For 12 films that contain indium we have calculated the band gap, ionisation energy and electron affinity with WC, using GPAW, and the results are collected in the following table. Before these calculations were made, the structures were relaxed with PBE, a different method.

```json
[
  {"crystal": "GaInBiAs(11-20)", "crystal structure": "R3m", "film": "8.9 Å", "band gap (eV)": 0.49, "ionisation energy (eV)": 4.49, "electron affinity (eV)": 4.00},
  {"crystal": "InSb(110)", "crystal structure": "zinc blende", "film": "14.1 Å", "band gap (eV)": 0.38, "ionisation energy (eV)": 4.55, "electron affinity (eV)": 4.17},
  {"crystal": "GaInSbAs(11-20)", "crystal structure": "R3m", "film": "8.8 Å", "band gap (eV)": 0.75, "ionisation energy (eV)": 4.66, "electron affinity (eV)": 3.90},
  {"crystal": "InBBiAs(11-20)", "crystal structure": "R3m", "film": "4.1 Å", "band gap (eV)": 0.83, "ionisation energy (eV)": 4.68, "electron affinity (eV)": 3.85},
  {"crystal": "InAs(110)", "crystal structure": "zinc blende", "film": "10.9 Å", "band gap (eV)": 0.53, "ionisation energy (eV)": 4.87, "electron affinity (eV)": 4.34},
  {"crystal": "GaIn2SbP2(11-20)", "crystal structure": "P3m1", "film": "8.5 Å", "band gap (eV)": 0.90, "ionisation energy (eV)": 4.89, "electron affinity (eV)": 4.00},
  {"crystal": "GaInAsN(11-20)", "crystal structure": "R3m", "film": "5.7 Å", "band gap (eV)": 0.26, "ionisation energy (eV)": 4.98, "electron affinity (eV)": 4.72},
  {"crystal": "Ga4InAs5(100)", "crystal structure": "Imm2", "film": "6.2 Å", "band gap (eV)": 0.39, "ionisation energy (eV)": 5.05, "electron affinity (eV)": 4.66},
  {"crystal": "In2PN(11-20)", "crystal structure": "P3m1", "film": "9.7 Å", "band gap (eV)": 0.33, "ionisation energy (eV)": 5.05, "electron affinity (eV)": 4.72},
  {"crystal": "Al2InSb2As(11-20)", "crystal structure": "P3m1", "film": "4.4 Å", "band gap (eV)": 1.47, "ionisation energy (eV)": 5.22, "electron affinity (eV)": 3.75},
  {"crystal": "In2AsP(11-20)", "crystal structure": "P3m1", "film": "4.3 Å", "band gap (eV)": 1.93, "ionisation energy (eV)": 5.39, "electron affinity (eV)": 3.46},
  {"crystal": "AlGaInP3(11-20)", "crystal structure": "P3m1", "film": "6.0 Å", "band gap (eV)": 0.62, "ionisation energy (eV)": 5.51, "electron affinity (eV)": 4.89}
]
```

A larger electron affinity mostly goes together with a smaller band gap in this table, although some crystals depart from this. AlGaInP3(11-20) is an exception: its electron affinity is larger than that of InSb(110) (4.89 eV against 4.17 eV), yet its band gap is larger, 0.62 eV against 0.38 eV.